For 7 crystals that contain lithium, the table reports the band gap, bulk modulus, shear modulus and mean nearest-neighbour distance. All entries come from AM05 calculations that we run in Quantum ESPRESSO 7.5.

| crystal | band gap (eV) | bulk modulus (GPa) | shear modulus (GPa) | mean nearest-neighbour distance (Å) |
|---|---|---|---|---|
| CaLiP (P-62m) | 1.29 | 51.54 | 42.7 | 2.7427 |
| LiScRhSb (F-43m) | 0.96 | 118.01 | 62.9 | 2.7538 |
| LiYRhSb (F-43m) | 0.85 | 105.97 | 56.7 | 2.8424 |
| Li2AlPd (F-43m) | 0.00 | 73.67 | 33.4 | 2.6155 |
| Li2AlPt (F-43m) | 0.00 | 90.62 | 40.9 | 2.5950 |
| LiAg (CsCl type) | 0.00 | 47.14 | 13.3 | 2.6972 |
| LiPt (CsCl type) | 0.00 | 123.32 | 55.8 | 2.5153 |

Of all entries, LiScRhSb shows the highest shear modulus, at 62.9 GPa, while LiAg shows the lowest shear modulus, at 13.3 GPa. A higher shear modulus mostly goes with a higher bulk modulus in this set. CaLiP and Li2AlPd illustrate a departure: the shear modulus is 42.7 GPa for CaLiP and 33.4 GPa for Li2AlPd, but the bulk modulus of CaLiP (51.54 GPa) is lower than that of Li2AlPd (73.67 GPa).